# A table of crystals of three elements and their volume per atom, bulk modulus, maximum zone-centre phonon frequency without LO shift and Debye temperature

This table covers 15 crystals of three elements. Its columns show the volume per atom, bulk modulus, maximum zone-centre phonon frequency without LO shift and Debye temperature. Each value is the result of a calculation with EAM, done in LAMMPS.

| crystal | structure | volume per atom (Å³) | bulk modulus (GPa) | max. phonon at Γ, no LO shift (cm⁻¹) | elastic Debye temperature (K) |
|---|---|---|---|---|---|
| TaW2Mo | Cmm2 | 16.25 | 268.07 | 239.74 | 355.4 |
| CoNiPt | Imm2 | 12.00 | 204.77 | 259.49 | 291.0 |
| Al2CoNi | P2_1 | 11.71 | 175.75 | 416.34 | 515.0 |
| Fe2PdPt | Pmm2 | 12.90 | 175.43 | 258.85 | 250.2 |
| Fe3CoPt2 | P3m1 | 12.55 | 173.44 | 290.91 | 263.1 |
| Fe2Co5Pd3 | P3m1 | 12.50 | 169.59 | 302.02 | 342.6 |
| Co2NiCu | I4/mmm | 11.23 | 168.22 | 309.78 | 413.8 |
| AlCoPt | half-Heusler | 15.47 | 167.19 | 269.11 | 176.9 |
| FeNi2Pt | R-3m | 11.95 | 162.13 | 291.16 | 295.0 |
| Fe12PdPt3 | I4/mmm | 12.10 | 151.88 | 265.03 | 271.0 |
| CoNi3Pd2 | C2 | 12.53 | 147.90 | 267.27 | 318.9 |
| Cu2AgAu | I4/mmm | 14.59 | 126.20 | 208.49 | 211.6 |
| CoCu2Ag | P2 | 13.31 | 125.74 | 256.56 | 259.9 |
| TiCuAg2 | P3m1 | 16.34 | 107.74 | 249.27 | 264.8 |
| AlCu2Pt | P-3m1 | 13.21 | 92.93 | 279.42 | 212.5 |

TiCuAg2 has the largest volume per atom in the table, at 16.34 Å³. Co2NiCu has the smallest, at 11.23 Å³. Sort the crystals by maximum zone-centre phonon frequency without LO shift, and the volume per atom mostly falls as you go.

Fe3CoPt2 and CoNiPt go against the trend. The maximum zone-centre phonon frequency without LO shift is 290.91 cm⁻¹ for Fe3CoPt2 and 259.49 cm⁻¹ for CoNiPt. But the volume per atom is 12.55 Å³ for Fe3CoPt2 and 12.00 Å³ for CoNiPt, so it is larger for Fe3CoPt2. Split the table in two. The 5 crystals that contain nickel average 11.88 Å³ in volume per atom, the rest 13.92 Å³. Similar maximum zone-centre phonon frequency without LO shift does not mean similar volume per atom. AlCoPt and Fe12PdPt3 show this, with a maximum zone-centre phonon frequency without LO shift of 269.11 cm⁻¹ and 265.03 cm⁻¹ but a volume per atom of 15.47 Å³ and 12.10 Å³.